Mean nearest-neighbour distance, formation energy and density across a set of crystals that contain nitrogen

The 10 crystals that contain nitrogen in the following table are characterised by their mean nearest-neighbour distance, formation energy and density, each value being the result of a calculation with MACE-MPA-0 in MACE.

```
crystal   structure  mean nearest-neighbour distance (Å)  formation energy (eV/atom)  density (g/cm³)
SiSn5N8          Pm                               1.9597                      0.0594              5.5
YAl2GaN4     I4/mmm                               2.0476                     −0.8001              5.1
GaAlN2        F-43m                               1.9181                     −0.9881              4.6
ScGaN2        P-4m2                               2.0253                     −1.0019              4.5
ZrNb2N3        C2/m                               2.2010                     −1.2240              7.7
Zr2Nb3N5       R-3m                               2.2468                     −1.2753              7.7
Ti2CrN3        C2/m                               2.0602                     −1.3181              5.8
La3YN4        Pm-3m                               2.6111                     −1.4167              6.5
Hf4CN3         Pmmm                               2.2624                     −1.6723             13.5
LuSc2N3       P-3m1                               2.2895                     −1.9382              7.0
```

A tendency can be seen between the two properties, in that a larger mean nearest-neighbour distance usually comes with a lower formation energy. The tendency does not hold everywhere. Compared with GaAlN2, SiSn5N8 has the larger mean nearest-neighbour distance (1.9597 Å against 1.9181 Å) but a formation energy that is higher, 0.0594 eV/atom against −0.9881 eV/atom.